### Crystals of space group P-3m1: calculated density and band gap

The table lists the density and band gap of 12 crystals of space group P-3m1, calculated with WC in GPAW.

\begin{tabular}{lrr}
\hline
crystal & density (g/cm³) & band gap (eV) \\
\hline
ZnCd2F6 & 6.2 & 2.84 \\
Cd2HgF6 & 7.4 & 1.95 \\
Sr3SeO2 & 5.0 & 1.54 \\
Ca2MgTe3 & 4.6 & 1.52 \\
SrMg2As2 & 3.9 & 1.26 \\
Sc3C2F & 3.8 & 0.35 \\
SrZn2As2 & 5.6 & 0.29 \\
Si5Sn & 3.3 & 0.00 \\
ZrTi2C3 & 5.7 & 0.00 \\
HfTi2C3 & 8.0 & 0.00 \\
Ta2VC3 & 12.0 & 0.00 \\
PdPt2 & 18.3 & 0.00 \\
\hline
\end{tabular}

The highest density belongs to PdPt2 (18.3 g/cm³). The lowest belongs to Si5Sn (3.3 g/cm³). Within this set, knowing the density of a crystal says little about its band gap.